# Crystals of space group R-3c that contain fluorine, calculated lattice parameter c and volume per atom

Below are the calculated lattice parameter c and volume per atom of 8 crystals of space group R-3c that contain fluorine. All values were obtained with PBEsol in the unnamed plane-wave code.

| crystal | c (Å) | volume per atom (Å³) |
|---|---|---|
| ScF3 | 13.9277 | 16.220 |
| ZnHgF3 | 13.9303 | 13.236 |
| Ag2F3 | 16.6022 | 15.027 |
| Li2F3 | 14.6330 | 9.416 |
| Cu2F3 | 14.4747 | 11.478 |
| InF3 | 14.4794 | 15.272 |
| CrF3 | 13.1937 | 11.562 |
| Na2F3 | 13.7889 | 14.127 |

The largest lattice parameter c in the table belongs to Ag2F3, at 16.6022 Å. The smallest lattice parameter c belongs to CrF3, at 13.1937 Å. No consistent relation between the volume per atom and the lattice parameter c is apparent here.